**Electron affinity, ionisation energy and band gap of single layers that contain tellurium**

Here is a table of 15 single layers that contain tellurium with their electron affinity, ionisation energy and band gap, all calculated with r2SCAN in GPAW 26.7.0. For the structures themselves, a relaxation with PBEsol was done first, and these calculations start from it.

| crystal | electron affinity (eV) | ionisation energy (eV) | band gap (eV) |
|---|---|---|---|
| ZrTe2O8 | 6.06 | 9.4 | 3.390 |
| SrBi2Te4 | 4.27 | 5.8 | 1.544 |
| Sc2Te2Se | 4.71 | 5.6 | 0.918 |
| Sc2PbTe4 | 4.58 | 5.6 | 1.043 |
| GaTe | 3.68 | 5.6 | 1.875 |
| BaSb2Te4 | 4.39 | 5.5 | 1.090 |
| GeBi2Te4 | 4.05 | 5.3 | 1.261 |
| BiSbTe3 | 4.20 | 5.3 | 1.061 |
| InTe | 3.67 | 5.2 | 1.569 |
| Hf2TeSeS2 | 4.84 | 5.0 | 0.501 |
| Sb2Te3 | 4.00 | 4.9 | 0.950 |
| PtTe2 | 4.06 | 4.9 | 0.882 |
| Pb4Te3Se | 3.36 | 4.6 | 1.193 |
| PbTe | 3.12 | 4.6 | 1.432 |
| Pb2TeSe | 3.37 | 4.5 | 1.130 |

The highest ionisation energy in the table belongs to ZrTe2O8 (9.4 eV), and the lowest to Pb2TeSe (4.5 eV). If you compare ionisation energies and electron affinities, the crystals with the higher ionisation energies mostly also have the larger electron affinities. GaTe goes against this. Its ionisation energy is higher than that of Hf2TeSeS2 (5.6 eV against 5.0 eV), yet its electron affinity is smaller (3.68 eV against 4.84 eV).